Calculated shear modulus, maximum zone-centre phonon frequency without LO shift and longitudinal speed of sound for a set of crystals that contain boron

For 12 crystals that contain boron, the shear modulus, maximum zone-centre phonon frequency without LO shift and longitudinal speed of sound given here were obtained from calculations with MACE-MPA-0, performed in MACE. The mean atomic mass follows from the formula of each compound and is included for reference, not as a calculated result. Whether each of these crystals can be made is not settled by calculations of this type, and some have so far been described only on paper.

```
crystal      structure  shear modulus (GPa)  max. phonon at Γ, no LO shift (cm⁻¹)  mean atomic mass (u)  longitudinal speed of sound (km/s)
BN         zinc blende                  307                                 965.8                    12                                14.9
Fe3CoB4           Imm2                  167                                 771.6                    34                                 8.1
FeNiB             Ima2                  119                                 486.3                    42                                 7.1
Nb2BAs        P6_3/mmc                  107                                 485.1                    68                                 6.7
CoNi2PtB2         Fmm2                   63                                 477.1                    66                                 5.5
BPO4               I-4                   61                                1086.9                    18                                 7.2
CoPdB             Ima2                   54                                 416.8                    59                                 5.5
Ga3BP2N2         P-4m2                   52                                 464.0                    39                                 5.9
GaBP2              R3m                   46                                 550.0                    36                                 6.5
Al3BAs2P2         Pmm2                   40                                 450.4                    38                                 6.7
Al2B3Sb5            C2                   31                                 431.5                    70                                 4.8
AgSnBO4            I-4                   19                                 795.4                    43                                 4.6
```

Of all the entries, BPO4 shows the highest maximum zone-centre phonon frequency without LO shift (1086.9 cm⁻¹), while CoPdB shows the lowest maximum zone-centre phonon frequency without LO shift (416.8 cm⁻¹). Crystals with a higher mean atomic mass generally have a lower maximum zone-centre phonon frequency without LO shift, although the relation is not strict. One deviation concerns Nb2BAs and Al3BAs2P2. The mean atomic mass is higher for Nb2BAs, at 68 u against 38 u, but the maximum zone-centre phonon frequency without LO shift of Nb2BAs, 485.1 cm⁻¹, is higher than that of Al3BAs2P2, 450.4 cm⁻¹.